This table covers 7 films with (100) faces. For each, it gives the surface energy and net spin moment per atom. We calculated them with PBEsol in VASP.

| crystal | crystal structure | film | surface energy (J/m²) | net moment per atom (μB) |
|---|---|---|---|---|
| NbVN2(100) | Imm2 | 5.7 Å | 3.22 | 0.232 |
| MnCuAs(100) | P4/nmm | 3.5 Å | 1.13 | 1.088 |
| FeCo(100) | Cmmm | 7.0 Å | 2.89 | 2.258 |
| HfVO4(100) | P2_1 | 14.4 Å | 1.28 | 0.167 |
| CeFeSi(100) | P4/nmm | 6.0 Å | 1.61 | 0.000 |
| NaFe2Sb2(100) | I4/mmm | 5.2 Å | 0.92 | 0.915 |
| LuCrO3(100) | Pnma | 5.5 Å | 1.69 | 0.600 |

The surface energy is highest for NbVN2(100), at 3.22 J/m². It is lowest for NaFe2Sb2(100), at 0.92 J/m². In this set, the surface energy does not follow the net spin moment per atom in any clear way.